# Calculated density and mean nearest-neighbour distance of crystals that contain indium

We calculate the density and mean nearest-neighbour distance of 8 crystals that contain indium. We use GFN1-xTB and run the calculations in tblite 0.8.0. The table below shows the results. No calculation gives the mean atomic mass. We take it from the formula.

| crystal | structure | mean atomic mass (u) | density (g/cm³) | mean nearest-neighbour distance (Å) |
|---|---|---|---|---|
| Al2GaInAsP3 | Cm | 50.79 | 3.7 | 2.3991 |
| AlGa3In2P6 | C2 | 54.30 | 3.9 | 2.4297 |
| Al3InAs3P | Pm | 56.44 | 4.2 | 2.4100 |
| AlGa2In3P6 | Pm | 58.06 | 4.0 | 2.4469 |
| Al2In5As3P4 | R3m | 69.77 | 4.6 | 2.5110 |
| In6AsP5 | Pm | 76.56 | 4.7 | 2.5855 |
| Ga2InAs3 | Cmc2_1 | 79.84 | 5.4 | 2.4726 |
| In5As4P | Imm2 | 90.48 | 5.4 | 2.6106 |

The mean nearest-neighbour distance of In5As4P is 2.6106 Å. This is the largest value here. The smallest value belongs to Al2GaInAsP3, at 2.3991 Å. The mean nearest-neighbour distance and the mean atomic mass tend to rise together. A larger mean nearest-neighbour distance usually goes with a higher mean atomic mass. An exception is AlGa3In2P6 against Al3InAs3P. Its mean nearest-neighbour distance is larger (2.4297 Å against 2.4100 Å), yet its mean atomic mass is lower (54.30 u against 56.44 u).